Results for point defects in crystals that contain germanium: change in volume per atom, maximum atomic spin moment and distance to the site's neighbours

Below, the change in volume per atom, maximum atomic spin moment and distance to the site's neighbours are listed for 9 point defects in crystals that contain germanium. These values were obtained from calculations with r2SCAN in GPAW 26.7.0.

| crystal | crystal structure | defect | change in volume (%) | max. spin moment of an atom (μB) | mean distance to neighbours (Å) |
|---|---|---|---|---|---|
| SiGe5N8 | Pm | Bi-doped, cell of 28 atoms | 4.7 | 0.1 | 2.128 |
| SiGeN2O | P2_1 | 25% As | 4.4 | 0.3 | 2.337 |
| Fe3Ge | P6_3/mmc | 16.7% Ni | -1.6 | 2.7 | 2.584 |
| Si3Ge3N8 | Pm | Sb-doped, cell of 28 atoms | 1.8 | 0.2 | 2.018 |
| Si2GeN4 | Imma | C-doped, cell of 28 atoms | 1.2 | 0.2 | 1.946 |
| SiGe2 | C2/m | 25% Mn | 1.4 | 3.5 | 2.447 |
| GeC | P3m1 | 20% Sb | 16.9 | 0.3 | 2.434 |
| RuGeS | Pmn2_1 | 25% Mn | 1.4 | 3.0 | 2.443 |
| GeSnO4 | Cmmm | 25% Ta | 3.5 | 0.6 | 2.027 |

The maximum atomic spin moment is largest for SiGe2 with 25% Mn (3.5 μB) and smallest for Bi-doped SiGe5N8 (0.1 μB). The distance to the site's neighbours and the maximum atomic spin moment broadly rise together: the crystals with a larger distance to the site's neighbours mostly have a larger maximum atomic spin moment. An exception is seen with Bi-doped SiGe5N8 and Sb-doped Si3Ge3N8: Bi-doped SiGe5N8 has the larger distance to the site's neighbours (2.128 Å against 2.018 Å), yet its maximum atomic spin moment (0.1 μB) is smaller than that of Sb-doped Si3Ge3N8 (0.2 μB). Averaged over the 4 crystals that contain nitrogen, the maximum atomic spin moment comes to 0.2 μB. The other crystals give a mean of 2.0 μB. Similar values of distance to the site's neighbours, 2.434 Å for GeC with 20% Sb and 2.443 Å for RuGeS with 25% Mn, go here with clearly different maximum atomic spin moments: 0.3 μB and 3.0 μB.